For 10 crystals that contain hafnium, the c-axis thermal expansion coefficient at 300 K, Grüneisen parameter and density were calculated with PET-OMAD-S. The program used was UPET. The table below shows the results.

```
crystal	structure	c-axis thermal expansion coefficient at 300 K (×10⁻⁶/K)	Grüneisen parameter at 300 K	density (g/cm³)
HfTaCN	P4/mmm	4.76	1.786	14.315
ZrHfGe2	P4/mmm	9.11	1.576	8.819
HfTiCN	P4/mmm	6.88	1.934	9.753
HfAu2	I4/mmm	8.17	2.434	17.680
Hf2Cd	I4/mmm	40.73	3.224	12.403
HfSiS	P4/nmm	6.30	1.395	8.149
HfBeSi	P6_3/mmc	-0.64	1.082	8.624
Hf2TiC2N	P-3m1	4.99	1.543	10.905
ZrHfN2	P-6m2	11.28	2.032	10.718
HfSiO	P4/nmm	7.57	2.374	9.656
```

The table shows a tendency for the Grüneisen parameter to increase with the c-axis thermal expansion coefficient at 300 K. Some crystals do not fit this tendency. The tendency does not hold for ZrHfGe2 and HfTiCN. For ZrHfGe2, the c-axis thermal expansion coefficient at 300 K is 9.11 ×10⁻⁶/K and the Grüneisen parameter is 1.576. For HfTiCN, they are 6.88 ×10⁻⁶/K and 1.934. So ZrHfGe2 has the larger c-axis thermal expansion coefficient at 300 K but the smaller Grüneisen parameter. Hf2Cd has the largest c-axis thermal expansion coefficient at 300 K, 40.73 ×10⁻⁶/K. HfBeSi has the smallest, -0.64 ×10⁻⁶/K. Whether each of these crystals can be made is not something this kind of calculation can tell. Some of them exist only on paper.